The table below lists the band gap and mean nearest-neighbour distance of 7 sheets that contain palladium. I calculated all values with PBEsol in GPAW 26.7.0.

| crystal | band gap (eV) | mean nearest-neighbour distance (Å) |
|---|---|---|
| Nb2PdS6 | 0.00 | 2.3911 |
| PdPtTeSeS2 | 1.17 | 2.3207 |
| Nb2PdTe6 | 0.00 | 2.7004 |
| TaNbPdS6 | 0.00 | 2.3931 |
| Nb2PdSe6 | 0.00 | 2.5171 |
| PdPtTe2S2 | 1.09 | 2.3530 |
| Pd3SeS5 | 1.14 | 2.3829 |

I see a general tendency for the mean nearest-neighbour distance to be smaller when the band gap is larger. It is a tendency, not a law. The tendency does not hold for Pd3SeS5 compared with PdPtTe2S2. Although the band gap of Pd3SeS5 is larger (1.14 eV against 1.09 eV), its mean nearest-neighbour distance, 2.3829 Å, is larger than the 2.3530 Å of PdPtTe2S2.